For 13 crystals with the half-Heusler structure, the density of states near the Fermi level, band gap and lattice parameter a were calculated with LDA in SIESTA 5.4.2, and the table gathers the results.

| crystal | DOS within 0.2 eV of the Fermi level (states/eV per atom) | band gap (eV) | a (Å) |
|---|---|---|---|
| AlNiCu | 0.514 | 0.00 | 5.4397 |
| NiPtSi | 0.583 | 0.00 | 5.5171 |
| NbNiSi | 0.919 | 0.00 | 5.5824 |
| VPtSi | 0.844 | 0.00 | 5.7298 |
| InIrP | 0.503 | 0.00 | 6.0232 |
| InIrAs | 0.489 | 0.00 | 6.1504 |
| CdCuSb | 0.293 | 0.00 | 6.1903 |
| LiMgSn | 0.419 | 0.00 | 6.3178 |
| InTlPt | 0.439 | 0.00 | 6.4291 |
| CdAgSb | 0.295 | 0.00 | 6.4681 |
| InIrBi | 0.447 | 0.00 | 6.4717 |
| CdAuSb | 0.262 | 0.00 | 6.4865 |
| LiInSn | 0.058 | 0.00 | 6.6214 |

As a rule, though not without exceptions, the density of states near the Fermi level is lower where the lattice parameter a is larger. InIrBi and CdCuSb do not fit the pattern. The lattice parameter a of InIrBi, 6.4717 Å, is larger than that of CdCuSb, 6.1903 Å, but its density of states near the Fermi level is higher: 0.447 states/eV per atom versus 0.293 states/eV per atom.

Band gaps calculated with LDA are usually smaller than measured ones.